### Summary of minimum direct gap and effective hole mass across crystals that contain titanium

The table lists minimum direct gap and effective hole mass for 7 crystals that contain titanium, calculated with r2SCAN in VASP. Before these runs, all structures were relaxed using LDA. Unlike the other columns, the mean atomic mass needs no calculation: the formula fixes it. Whether every crystal here can actually be made is not settled by calculations of this kind. Some are known only on paper.

| crystal | minimum direct gap (eV) | hole mass (mₑ) | mean atomic mass (u) |
|---|---|---|---|
| ZrTiSn2S2O4 (I4mm) | 1.3 | 0.353 | 50 |
| Ti2SnPbO6 (P4/mmm) | 1.5 | 0.411 | 52 |
| ZrTiCd2S2O4 (I4mm) | 1.5 | 1.043 | 49 |
| HfTiPb2O6 (P4/m) | 2.5 | 0.445 | 74 |
| TiPbBi2O6 (R3) | 2.6 | 0.852 | 77 |
| Sr2HfTiO6 (P4/m) | 3.2 | 1.221 | 50 |
| SrTiSnPbO6 (I-4) | 3.4 | 1.281 | 56 |

In most cases a larger minimum direct gap comes with a larger effective hole mass. The comparison between HfTiPb2O6 and ZrTiCd2S2O4 breaks the pattern. The minimum direct gap is 2.5 eV for HfTiPb2O6 and 1.5 eV for ZrTiCd2S2O4, but the effective hole mass of HfTiPb2O6, 0.445 mₑ, is smaller than the 1.043 mₑ found for ZrTiCd2S2O4. The minimum direct gap spans 1.3 eV (ZrTiSn2S2O4) to 3.4 eV (SrTiSnPbO6).